## Project table of crystals that contain aluminium with minimum direct gaps

This table holds the minimum direct gaps for 13 crystals that contain aluminium. None of it is measured: the numbers were computed with r2SCAN, using GPAW 26.7.0. Keep in mind that the geometries were taken from a PBEsol relaxation done beforehand. We list the mean atomic mass for reference only, since it comes from the formula and not from the calculations.

| crystal | mean atomic mass (u) | minimum direct gap (eV) |
|---|---|---|
| AlSb (zinc blende) | 74 | 2.1 |
| AlIn2N3 (I-4m2) | 50 | 0.9 |
| Al3SbAs2 (I-4m2) | 59 | 1.6 |
| Al2O3 (C2/m) | 20 | 5.8 |
| Al2Ru (Fddd) | 52 | 1.4 |
| ScAlO3 (I4/mcm) | 24 | 3.2 |
| AlGa3As2P2 (Cm) | 56 | 1.8 |
| SrLaTiAlO6 (F-43m) | 40 | 3.4 |
| Al2SbP (P-4m2) | 52 | 1.0 |
| ScAl3N4 (Pm-3m) | 23 | 2.6 |
| AlBPN (R3m) | 21 | 2.0 |
| Al2GaBiO6 (Pm) | 43 | 3.1 |
| AlN (P6_3/mmc) | 20 | 4.0 |

There is a rough trend in the table: a larger minimum direct gap mostly comes with a lower mean atomic mass. An exception to watch for is AlSb. Its minimum direct gap of 2.1 eV is above the 0.9 eV of AlIn2N3, and still its mean atomic mass (74 u) is higher than that of AlIn2N3 (50 u). SrLaTiAlO6 and AlBPN are another exception: SrLaTiAlO6 has the larger minimum direct gap (3.4 eV against 2.0 eV), yet its mean atomic mass is higher (40 u against 21 u). If we take only the 4 crystals that contain oxygen, the minimum direct gap averages 3.9 eV. Over the remaining crystals it averages 1.9 eV.